For 11 crystals of space group I4/mmm, RPBE calculations in VASP yield the volume per atom and density shown in the table. The mean atomic mass column reflects the formula of each crystal, not a computed value.

\begin{tabular}{lrrr}
\hline
crystal & volume per atom (Å³) & density (g/cm³) & mean atomic mass (u) \\
\hline
WSi2 & 13.82 & 9.6 & 80 \\
Sb & 28.14 & 7.2 & 122 \\
SrPd2As2 & 21.04 & 7.1 & 90 \\
Sn & 28.66 & 6.9 & 119 \\
In & 28.75 & 6.6 & 115 \\
Ge & 20.15 & 6.0 & 73 \\
Ga & 19.70 & 5.9 & 70 \\
Cu3O2 & 12.74 & 5.8 & 45 \\
TiAl3 & 16.25 & 3.3 & 32 \\
Rb & 95.35 & 1.5 & 85 \\
H & 15.78 & 0.1 & 1 \\
\hline
\end{tabular}

A larger volume per atom usually goes with a higher mean atomic mass in this set. The trend fails for Rb against Sb: Rb leads in volume per atom (95.35 Å³ against 28.14 Å³), but its mean atomic mass is lower (85 u against 122 u). Ga also breaks the pattern. It has the larger volume per atom (19.70 Å³ against 13.82 Å³ for WSi2), yet its mean atomic mass is lower (70 u against 80 u). The volume per atom ranges from 12.74 Å³ for Cu3O2 up to 95.35 Å³ for Rb.